Crystals that contain tantalum: volume per atom and density

Values for volume per atom and density of 12 crystals that contain tantalum come from PBE calculations run in the unnamed code. Mean atomic mass comes straight from the formula, not from the calculations.

| crystal | structure | volume per atom (Å³) | density (g/cm³) | mean atomic mass (u) |
|---|---|---|---|---|
| TaTl | rock salt | 22.97 | 13.93 | 193 |
| TaCrS3 | cubic perovskite | 22.00 | 4.97 | 66 |
| Ta3Br | P4/mmm | 18.58 | 13.91 | 156 |
| TaSi3 | F-43m | 18.26 | 6.03 | 66 |
| Ta4Ge3 | I-43d | 17.23 | 12.96 | 135 |
| Ta5AlB2 | I4/mcm | 14.57 | 13.58 | 119 |
| K3Ta2H9 | P4/mmm | 14.17 | 4.09 | 35 |
| TaN | P4/mmm | 13.57 | 11.93 | 97 |
| Ta3AlSn2Bi2O16 | P1 | 11.95 | 8.58 | 62 |
| TaN | P-6m2 | 10.92 | 14.82 | 97 |
| TaH5 | R3m | 7.50 | 6.86 | 31 |
| TaH5 | P-62m | 5.71 | 9.02 | 31 |

Where the volume per atom is larger, the mean atomic mass is mostly higher as well. Compare TaCrS3 and Ta5AlB2: the volume per atom of TaCrS3 is larger (22.00 Å³ against 14.57 Å³), while its mean atomic mass is lower (66 u against 119 u). The volume per atom of Ta3Br and TaSi3 is nearly the same, 18.58 Å³ vs 18.26 Å³, while the mean atomic mass is 156 u vs 66 u. At 22.97 Å³, the volume per atom of TaTl is the largest here. The volume per atom of TaH5 (P-62m), 5.71 Å³, is the smallest.